## Crystals that contain sulfur and their mean nearest-neighbour distance and minimum direct gap

This table holds calculated values for 11 crystals that contain sulfur. It gives their mean nearest-neighbour distance and minimum direct gap. LDA in VASP 6.6.1 was used.

| crystal | mean nearest-neighbour distance (Å) | minimum direct gap (eV) |
|---|---|---|
| ZnCu2GeS4 (I-4) | 2.247 | 0.7 |
| Li2In2Se3S (C2) | 2.436 | 1.7 |
| SbSI (Pnma) | 2.700 | 1.6 |
| Zn3Cd2SeS4 (I-4m2) | 2.377 | 1.2 |
| Sn3Se2S4 (P-1) | 2.590 | 1.0 |
| SnSeS (I4_1md) | 2.609 | 0.5 |
| Mg3SeS2 (P-3m1) | 2.599 | 2.9 |
| MgCdSeS (P3m1) | 2.474 | 1.6 |
| Zn3Se2S (P3m1) | 2.361 | 1.4 |
| ThSO (P4/nmm) | 2.553 | 0.8 |
| AgAuS (Cmcm) | 2.382 | 0.2 |

The mean nearest-neighbour distance is largest for SbSI (2.700 Å) and smallest for ZnCu2GeS4 (2.247 Å). No clear tendency connects the mean nearest-neighbour distance with the minimum direct gap in these crystals. Compare Sn3Se2S4 (mean nearest-neighbour distance 2.590 Å) with Mg3SeS2 (mean nearest-neighbour distance 2.599 Å). The mean nearest-neighbour distance is nearly the same. The minimum direct gap is not: 1.0 eV against 2.9 eV.